**Calculated mean nearest-neighbour distance, formation energy and Fermi velocity of crystals that contain nickel**

We calculated the mean nearest-neighbour distance, formation energy and Fermi velocity of 8 crystals that contain nickel with r2SCAN+rVV10, using the unnamed code. The results are given in the table. Mean atomic masses are taken from the formulas, not from the calculations.

\begin{tabular}{lrrrrr}
\hline
crystal & structure & mean atomic mass (u) & mean nearest-neighbour distance (Å) & formation energy (eV/atom) & mean Fermi velocity (×10⁵ m/s) \\
\hline
InNiSb & half-Heusler & 98.4 & 2.6800 & -0.192 & 7.60 \\
In2Ni & P4/mmm & 96.1 & 2.6571 & -0.135 & 7.62 \\
NiCu2Pb & Heusler & 98.2 & 2.6437 & 0.303 & 7.04 \\
InNiCu2 & P4/mmm & 75.2 & 2.6103 & -0.026 & 6.31 \\
MgNiSb & half-Heusler & 68.3 & 2.6037 & -0.432 & 6.95 \\
InNi2Cu & P4/mmm & 73.9 & 2.5939 & -0.063 & 4.41 \\
NiSi2 & fluorite & 38.3 & 2.3272 & -0.365 & 6.60 \\
BeNi & CsCl type & 33.9 & 2.2368 & -0.458 & 4.33 \\
\hline
\end{tabular}

Of all entries, InNiSb has the largest mean nearest-neighbour distance (2.6800 Å). BeNi has the smallest (2.2368 Å). The mean atomic mass and the mean nearest-neighbour distance tend to rise together. For NiCu2Pb and In2Ni the order is not as expected. NiCu2Pb has a higher mean atomic mass (98.2 u against 96.1 u) and a smaller mean nearest-neighbour distance (2.6437 Å against 2.6571 Å).